Below are elastic constant C13, elastic constant C33 and volume per atom of 7 crystals of space group P-62m, all computed with PET-OMAD-S in UPET.

```
crystal     C13 (GPa)  C33 (GPa)  volume per atom (Å³)
Ta2WN3         175.42        669                11.057
PdPtSi         175.37        225                14.179
TaNb3V2N6      155.01        723                 9.957
Ti3Ta3Si2B     107.19        245                14.804
La8Se           28.69         41                32.474
SrP             27.39         87                27.453
NaCaP           22.15         96                22.177
```

Crystals with a higher elastic constant C33 mostly have a smaller volume per atom. Compare Ti3Ta3Si2B with PdPtSi. With 245 GPa, Ti3Ta3Si2B has the higher elastic constant C33 (against 225 GPa), yet its volume per atom of 14.804 Å³ is larger than the 14.179 Å³ of PdPtSi.